Crystals that contain arsenic and their mean nearest-neighbour distance and density of states near the Fermi level

Calculations with PBE in Quantum ESPRESSO 7.5 provide the mean nearest-neighbour distance and density of states near the Fermi level of 17 crystals that contain arsenic, which are given in the table below.

```
crystal,structure,mean nearest-neighbour distance (Å),DOS within 0.2 eV of the Fermi level (states/eV per atom)
Ca3GeAs,Pm-3m,2.9770,0.94
Co2CuAuAs2,P-4m2,2.4139,0.83
La2Au2SnAs,P-6m2,2.9136,0.78
BaNi2As2,I4/mmm,2.5873,0.77
Ta4AsBr,P4mm,2.7947,0.68
LaRu2As2,I4/mmm,2.6212,0.53
AlIn3AsP3,Pmmm,2.6563,0.53
WAs2,C2/m,2.5703,0.42
BaRu2As2,I4/mmm,2.6524,0.37
CoAs2,Pnnm,2.3571,0.34
Hg2AsF,R3m,2.5451,0.24
In2B2AsN3,Pmm2,1.8619,0.18
AlGaAsN,R3m,2.0776,0.14
Ga2InAsN2,I-4m2,2.1490,0.13
Ga3AsN2,P3m1,2.0516,0.13
In2BAs3,P3m1,2.3875,0.07
Ga3As2N,Imm2,2.1620,0.03
```

As the mean nearest-neighbour distance increases, the density of states near the Fermi level mostly increases too. BaRu2As2 and Co2CuAuAs2 form an exception: with mean nearest-neighbour distance values of 2.6524 Å and 2.4139 Å, the density of states near the Fermi level of BaRu2As2 (0.37 states/eV per atom) is lower than that of Co2CuAuAs2 (0.83 states/eV per atom). Of the crystals listed, Ca3GeAs has the largest mean nearest-neighbour distance, 2.9770 Å, and In2B2AsN3 the smallest, 1.8619 Å. The mean nearest-neighbour distance of Co2CuAuAs2, 2.4139 Å, lies close to that of In2BAs3, 2.3875 Å. The density of states near the Fermi level, however, is 0.83 states/eV per atom for Co2CuAuAs2 and 0.07 states/eV per atom for In2BAs3. Whether all of these crystals can actually be made is not shown by calculations of this kind, and some of them exist only on paper.